Here we turn to 8 films with (110) faces. Their density of states near the Fermi level, maximum atomic spin moment and mean nearest-neighbour distance, as listed in the table, come from calculations with PBE performed in GPAW 26.7.0.

```
crystal            crystal structure                     film  DOS within 0.2 eV of the Fermi level (states/eV per atom)  max. spin moment of an atom (μB)  mean nearest-neighbour distance (Å)
MnAlAu2(110)                 Heusler                    9.0 Å                                                       0.47                              3.96                               2.7579
Sc2Mn3Pt5Sb5(110)                  –  11 Å, Sc at the surface                                                       0.33                              3.84                               2.6619
Mn3Pt5Re2Sb5(110)                  –  11 Å, Re at the surface                                                       0.50                              3.91                               2.6464
AlFe(110)                  CsCl type                    8.2 Å                                                       0.94                              2.10                               2.5137
MnNiSb(110)             half-Heusler                    8.3 Å                                                       0.33                              3.74                               2.4919
Co(110)                          fcc                    8.7 Å                                                       1.15                              1.88                               2.3989
V3Al2Fe5(110)                      –  10 Å, Al at the surface                                                       0.58                              1.15                               2.3794
CrS2(110)                      I-42d                    9.0 Å                                                       0.36                              2.79                               2.1358
```

The largest mean nearest-neighbour distance in the table, 2.7579 Å, belongs to MnAlAu2(110), whereas CrS2(110) has the smallest, 2.1358 Å. Broadly speaking, maximum atomic spin moment and mean nearest-neighbour distance move together: the crystals whose maximum atomic spin moment is larger mostly show a larger mean nearest-neighbour distance. The tendency is not without exceptions. Thus CrS2(110) has a larger maximum atomic spin moment than Co(110) (2.79 μB against 1.88 μB), yet its mean nearest-neighbour distance is smaller: 2.1358 Å compared with 2.3989 Å.